**Product of resistivity and mean free path and c-axis Drude plasma energy of crystals of space group R-3m that contain boron**

Table of product of resistivity and mean free path and c-axis Drude plasma energy, calculated with PBEsol in VASP, covering 6 crystals of space group R-3m that contain boron.

```
crystal  resistivity × mean free path (×10⁻¹⁶ Ω m²)  c-axis Drude plasma energy (eV)
Mg2Ni3B                                       12.51                             5.50
ReB2                                           9.66                             5.43
HfNbB2                                         9.53                             5.88
MoB2                                           8.55                             7.49
WB2                                            8.16                             7.89
TaSiB2                                         7.26                             7.14
```

Of all entries, WB2 shows the highest c-axis Drude plasma energy (7.89 eV) and ReB2 the lowest (5.43 eV). In crystals whose c-axis Drude plasma energy is higher, the product of resistivity and mean free path is mostly smaller. The trend fails for Mg2Ni3B and ReB2. Although the c-axis Drude plasma energy of Mg2Ni3B is higher (5.50 eV, against 5.43 eV), its product of resistivity and mean free path is larger, at 12.51 ×10⁻¹⁶ Ω m² against 9.66 ×10⁻¹⁶ Ω m². The c-axis Drude plasma energy hardly differs between Mg2Ni3B (5.50 eV) and ReB2 (5.43 eV), yet the product of resistivity and mean free path does: 12.51 ×10⁻¹⁶ Ω m² against 9.66 ×10⁻¹⁶ Ω m².